Crystals that contain beryllium: band gaps

Calculations with WC in FLEUR give the band gaps for the 12 crystals that contain beryllium in the table below. The atomic positions and cell shapes come from an earlier relaxation with r2SCAN. Unlike the other columns, the mean atomic mass needs no calculation of this kind, since the formula alone fixes it.

```
crystal             mean atomic mass (u)  band gap (eV)
VBe12 (I4/mmm)                     12.24          0.000
BeAl2C2 (P-3m1)                    17.40          1.039
BeS (zinc blende)                  20.54          2.969
TaBe12 (I4/mmm)                    22.24          0.000
Be2SiSnP4 (I-4)                    36.09          0.857
Y2BeP2S (P-6m2)                    46.81          0.923
BeAl2SiAs4 (I-42m)                 48.84          1.083
Be2PbP2 (P-3m1)                    57.43          0.000
BeCd3SeS3 (R3m)                    65.17          1.369
Lu2BeP2S (P-6m2)                   75.49          0.800
ZnBeTe2 (P-4m2)                    82.40          1.662
Be4InAu3 (R3)                      92.72          0.000
```

For these crystals, the band gap does not rise or fall in any regular way with the mean atomic mass. Of the crystals in the table, 4 contain sulfur. Their mean band gap is 1.515 eV, while that of the others is 0.580 eV.

These calculations say nothing about whether each crystal can be made. Several are known only on paper.